A table of densities of states near the Fermi level for crystals of space group Cm

The table gives calculated densities of states near the Fermi level for 7 crystals of space group Cm. The calculations were done in VASP 6.6.1 at the LDA level. We did not relax the structures in this step. They had already been relaxed with PBE. The mean atomic mass column is simply worked out from each formula.

```
crystal	mean atomic mass (u)	DOS within 0.2 eV of the Fermi level (states/eV per atom)
AlB3Bi2As2	78.4	0.192
Si4GeC3	27.6	0.218
Ga2Pt3Sn2	137.4	0.410
Ga2Pd3Sn2	99.4	0.422
Ga2Ni3Sn2	79.0	0.479
TaNbCN	75.0	0.521
YNb	90.9	1.356
```

We looked for a link between the density of states near the Fermi level and the mean atomic mass, but in this table there is no clear one. Looking at the density of states near the Fermi level, the two ends are YNb (1.356 states/eV per atom) and AlB3Bi2As2 (0.192 states/eV per atom). In Ga2Ni3Sn2 0.479 states/eV per atom, Ga2Pd3Sn2 0.422 states/eV per atom, Ga2Pt3Sn2 0.410 states/eV per atom, only one element is replaced, each time by the one below it in the same group, and the density of states near the Fermi level keeps falling.